**Calculated volume per atom, bulk modulus and elastic constant C11 of crystals that contain copper**

For 11 crystals that contain copper we compute the volume per atom, bulk modulus and elastic constant C11 with PET-OMat-S, using UPET, and collect the results in the table below.

| crystal | structure | volume per atom (Å³) | bulk modulus (GPa) | C11 (GPa) |
|---|---|---|---|---|
| La2CuAu | P4/mmm | 25.88 | 57.86 | 93.0 |
| BaAl3Cu | I4mm | 22.20 | 52.29 | 95.1 |
| BaCu2S2 | I4/mmm | 19.37 | 69.27 | 131.4 |
| TbYZr2Cu4Ru4 | P3m1 | 16.75 | 128.05 | 176.1 |
| MgCuP | P-62m | 14.86 | 94.94 | 170.9 |
| Ti2CoCu | P4/nmm | 13.86 | 139.11 | 202.4 |
| Al6Cu3PtRu2 | P4/mmm | 13.64 | 149.51 | 210.4 |
| CoCuW2 | P4/mmm | 13.61 | 226.49 | 438.2 |
| Co2Cu2Ag | R-3m | 12.74 | 142.41 | 245.0 |
| Cu3Rh | R-3m | 12.57 | 163.84 | 280.4 |
| TiCuPbH6 | F-43m | 11.06 | 61.00 | 82.9 |

CoCuW2 shows the highest elastic constant C11 in the table (438.2 GPa), while TiCuPbH6 shows the lowest (82.9 GPa). The table shows a general tendency for the elastic constant C11 to rise as the bulk modulus rises. TiCuPbH6 and BaAl3Cu depart from the trend. With a bulk modulus of 61.00 GPa, TiCuPbH6 exceeds BaAl3Cu (52.29 GPa), yet the elastic constant C11 of TiCuPbH6, 82.9 GPa, is lower than that of BaAl3Cu, 95.1 GPa.

Calculations of this kind do not show whether all of these crystals can be made. Some of them exist only on paper.